Each row holds one of 11 crystals of space group R3, together with its elastic constant C33, elastic constant C12, Poisson's ratio and transverse speed of sound. The values come from PET-OMAD-S calculations run in UPET 0.3.1.

<table>
<tr><th>crystal</th><th>C33 (GPa)</th><th>C12 (GPa)</th><th>Poisson's ratio</th><th>transverse speed of sound (km/s)</th></tr>
<tr><td>Sn3TeSe3S2</td><td>16.03</td><td>29.1</td><td>0.240</td><td>1.7</td></tr>
<tr><td>Ag6BiPS6</td><td>53.00</td><td>39.3</td><td>0.406</td><td>1.1</td></tr>
<tr><td>AlGa7Sb2As6</td><td>95.93</td><td>33.0</td><td>0.259</td><td>2.4</td></tr>
<tr><td>ScAlGaInSe6</td><td>106.55</td><td>54.1</td><td>0.351</td><td>2.1</td></tr>
<tr><td>Ga7Sb3As4</td><td>115.51</td><td>32.7</td><td>0.245</td><td>2.5</td></tr>
<tr><td>AlGa7As6N2</td><td>126.72</td><td>55.8</td><td>0.247</td><td>2.8</td></tr>
<tr><td>Al5InAsP5</td><td>150.36</td><td>56.9</td><td>0.290</td><td>3.5</td></tr>
<tr><td>Si13C</td><td>198.37</td><td>57.8</td><td>0.247</td><td>4.9</td></tr>
<tr><td>Li2HfMoO6</td><td>219.80</td><td>50.8</td><td>0.241</td><td>3.4</td></tr>
<tr><td>Ru4Si3Sn</td><td>312.62</td><td>143.6</td><td>0.305</td><td>3.1</td></tr>
<tr><td>Al3Ga3WO12</td><td>324.79</td><td>134.7</td><td>0.300</td><td>4.0</td></tr>
</table>

At the top end of the elastic constant C33 range stands Al3Ga3WO12 with 324.79 GPa. The bottom end is Sn3TeSe3S2 with 16.03 GPa. As a tendency, transverse speed of sound and elastic constant C33 rise together. Entries with a higher transverse speed of sound generally show a higher elastic constant C33. One exception is Al5InAsP5: its transverse speed of sound is higher than that of Ru4Si3Sn (3.5 km/s against 3.1 km/s), yet its elastic constant C33 is lower, at 150.36 GPa against 312.62 GPa.